## Calculated ionisation energy, electron affinity and band gap of films with (010) faces

The following table contains calculated ionisation energy, electron affinity and band gap for 10 films with (010) faces. All calculations used RPBE and were run in GPAW 26.7.0. The crystal structures had previously been relaxed with PBE.

```
crystal           crystal structure    film  ionisation energy (eV)  electron affinity (eV)  band gap (eV)
SnSiO4(010)                    Cmmm   9.8 Å                    6.84                    5.54          1.300
Al5GaAs4P2(010)                  Cm   6.0 Å                    5.12                    4.76          0.366
Ga3AsP2(010)                   Imm2   5.9 Å                    5.08                    4.73          0.353
SiO2(010)                        Cc  13.2 Å                    6.07                    4.33          1.743
Ge3TeSeS(010)                    Cm   6.0 Å                    4.97                    4.11          0.859
Ge2Sn2Te3Se(010)                 Cm   6.5 Å                    4.57                    3.81          0.755
Al2Ga2AsP3(010)                  Cm   7.8 Å                    5.55                    3.77          1.776
ZnSiN2(010)                  Pna2_1   9.5 Å                    5.94                    3.48          2.470
ZrHfO4(010)                    Pmmn   3.6 Å                    6.08                    2.32          3.755
HfO2(010)                    P2_1/c   7.8 Å                    3.64                    1.87          1.773
```

Crystals with a larger electron affinity generally have a smaller band gap, although the trend is not without exceptions. SnSiO4(010) and Ga3AsP2(010) provide a counterexample. The electron affinity of SnSiO4(010) is larger (5.54 eV against 4.73 eV), but the band gap of SnSiO4(010) is larger (1.300 eV against 0.353 eV).